The table lists 10 tungsten vacancies with their outward shift of the neighbours and maximum gap near the Fermi level. Every value comes from my PBEsol calculations in VASP.

| crystal | crystal structure | defect | mean outward shift of neighbours (Å) | max. gap near the Fermi level (eV) |
|---|---|---|---|---|
| CaWO4 | I4_1/a | W vacancy, cell of 23 atoms | 0.6 | 2.38 |
| W3MoO12 | P4mm | W vacancy (site 2 of 3), cell of 31 atoms | 0.1 | 0.45 |
| WMoO6 | P4mm | W vacancy, cell of 31 atoms | -0.4 | 1.00 |
| MgZnW2O8 | P2 | W vacancy (site 2 of 2), cell of 23 atoms | 0.2 | 2.27 |
| ZnWO4 | P2/c | W vacancy, cell of 23 atoms | 0.2 | 2.34 |
| W2SnSe2S4 | – | W vacancy (next to 3 S and 3 Se), sheet, cell of 26 atoms | 0.1 | 0.36 |
| Li2WSnO6 | R3 | W vacancy, cell of 39 atoms | 0.2 | 1.94 |
| W3TeS5 | – | W vacancy (next to 5 S and 1 Te), sheet, cell of 26 atoms | -0.1 | 0.69 |
| WO3 | P2_1/c | W vacancy (site 1 of 2), cell of 31 atoms | -0.3 | 0.70 |
| ZnCdW2O8 | P2 | W vacancy (6-fold site), cell of 23 atoms | 0.2 | 2.03 |

I get the largest maximum gap near the Fermi level for the W vacancy in CaWO4 (2.38 eV) and the smallest maximum gap near the Fermi level for the W vacancy in W2SnSe2S4 (0.36 eV). I see a general trend: a larger outward shift of the neighbours usually comes with a larger maximum gap near the Fermi level.

I'd point out the W vacancy in W2SnSe2S4 and the W vacancy in WMoO6 as a counterexample. The W vacancy in W2SnSe2S4 has an outward shift of the neighbours of 0.1 Å and the W vacancy in WMoO6 one of -0.4 Å, while their maximum gaps near the Fermi level are 0.36 eV and 1.00 eV, so the maximum gap near the Fermi level of the W vacancy in W2SnSe2S4 is smaller. For the 3 crystals that contain zinc I get a mean maximum gap near the Fermi level of 2.21 eV, against 1.07 eV for all the others.